We calculate the lattice parameters a of 12 crystals with the rock-salt structure with LDA, using VASP 6.6.1, and collect the values in the table below. The calculations do not produce the mean atomic mass. It comes directly from the chemical formula.

```
crystal  mean atomic mass (u)  a (Å)
WC                       97.9  4.332
VSi                      39.5  4.796
ZrB                      51.0  4.836
AlP                      29.0  5.003
TiTe                     87.7  5.518
YZn                      77.1  5.758
NaAg                     65.4  5.766
BiSe                    144.0  6.021
LuBi                    192.0  6.072
InTe                    121.2  6.102
LaBi                    173.9  6.504
SrTe                    107.6  6.535
```

- The table shows a tendency for the lattice parameter a to increase along with the mean atomic mass.
- Counter to this tendency, the lattice parameter a of WC (4.332 Å) is smaller than that of AlP (5.003 Å), even though the mean atomic mass of WC is higher (97.9 u vs 29.0 u).
- The largest lattice parameter a belongs to SrTe (6.535 Å), the smallest to WC (4.332 Å).
- For the 3 crystals that contain bismuth, the mean lattice parameter a comes to 6.199 Å. The remaining crystals average 5.405 Å.